The table lists 10 crystals of two elements with their net spin moment per atom and Fermi velocity, all calculated with PBEsol in ABINIT.

| crystal | structure | net moment per atom (μB) | mean Fermi velocity (×10⁵ m/s) |
|---|---|---|---|
| FeCo | CsCl type | 2.251 | 3.81 |
| MnCo | CsCl type | 1.994 | 3.18 |
| FePd | P4/mmm | 1.614 | 4.72 |
| Fe3Sn | Fm-3m | 1.537 | 3.34 |
| AlFe3 | Fm-3m | 1.465 | 2.44 |
| MnZn | CsCl type | 1.403 | 2.85 |
| Co2Ir | CdI2 type | 1.115 | 3.19 |
| MnN | wurtzite | 0.649 | 2.75 |
| NiPt | WC type | 0.539 | 2.46 |
| AlCo | P4/nmm | 0.487 | 2.69 |

- The Fermi velocity and the net spin moment per atom tend to go together. A higher Fermi velocity usually comes with a larger net spin moment per atom.
- Compare MnN and AlFe3: the Fermi velocity is 2.75 ×10⁵ m/s for MnN and 2.44 ×10⁵ m/s for AlFe3, while the net spin moment per atom is 0.649 μB and 1.465 μB. So here the higher Fermi velocity goes with the smaller net spin moment per atom.
- Of the crystals in the table, FePd has the highest Fermi velocity, 4.72 ×10⁵ m/s, and AlFe3 the lowest, 2.44 ×10⁵ m/s.